Below are 9 crystals of space group Imma. For each, the lattice parameter a, maximum zone-centre phonon frequency without LO shift, minimum optical phonon frequency and formation energy were calculated with r2SCAN, using the unnamed code.

```
crystal	a (Å)	max. phonon at Γ, no LO shift (cm⁻¹)	min. optical phonon at Γ (cm⁻¹)	formation energy (eV/atom)
HfSnTe4	7.966	169.39	19	-0.53
HfSnSe4	7.584	226.09	26	-0.93
HfSnS4	7.313	335.95	36	-1.11
PtSnSe4	7.501	230.32	60	-0.45
PtSnS4	7.147	344.76	75	-0.51
InGaZnO4	6.029	647.48	91	-1.85
MgGaInO4	6.042	647.20	98	-2.22
GaInCdO4	6.164	649.82	99	-1.76
YAlO3	5.203	777.38	103	-3.62
```

The minimum optical phonon frequency reaches its maximum for YAlO3 and its minimum for HfSnTe4. The two values are 103 cm⁻¹ and 19 cm⁻¹. Crystals with a higher minimum optical phonon frequency tend to have a higher maximum zone-centre phonon frequency without LO shift as well. The rule is not strict. Not every pair follows this. PtSnSe4 has a minimum optical phonon frequency of 60 cm⁻¹, and HfSnS4 one of 36 cm⁻¹. The maximum zone-centre phonon frequency without LO shift of PtSnSe4 is lower, however, at 230.32 cm⁻¹ compared with 335.95 cm⁻¹.